### Record of volume per atom and minimum optical phonon frequency for crystals that contain tellurium

For 9 crystals that contain tellurium, the volume per atom and minimum optical phonon frequency were calculated with SevenNet-0 using SevenNet. The results are tabulated below. Mean atomic masses were taken from the formulas, not from the calculations.

\begin{tabular}{lrrrr}
\hline
crystal & structure & volume per atom (Å³) & mean atomic mass (u) & min. optical phonon at Γ (cm⁻¹) \\
\hline
Sr6TeCN2 & P4/mmm & 26.52 & 69 & -169.1 \\
Ba2TeO & R-3m & 31.62 & 105 & -73.8 \\
ZnGeTe2 & R-3m & 25.61 & 98 & -59.8 \\
Ag2GeTeS2 & Imm2 & 25.96 & 80 & 22.4 \\
SrLaCuTeO6 & F-43m & 13.21 & 51 & -214.3 \\
ZnHgTeSe & Pmm2 & 30.07 & 118 & 34.3 \\
Ge2Sb2Te3S2 & Cm & 31.53 & 93 & -161.8 \\
NaCrTe2 & R-3m & 26.63 & 83 & 84.4 \\
Ge2SnTe3 & I4/mmm & 28.98 & 108 & -82.1 \\
\hline
\end{tabular}

In most cases, a crystal with a higher mean atomic mass also showed a larger volume per atom. Against this tendency, the volume per atom of ZnGeTe2 (25.61 Å³) was smaller than that of Sr6TeCN2 (26.52 Å³), even though ZnGeTe2 had the higher mean atomic mass (98 u against 69 u). Of the crystals in the table, Ba2TeO had the largest volume per atom (31.62 Å³) and SrLaCuTeO6 the smallest volume per atom (13.21 Å³). In the phonon table, a minus sign marked an imaginary frequency. A structure with such a frequency was not stable in this form.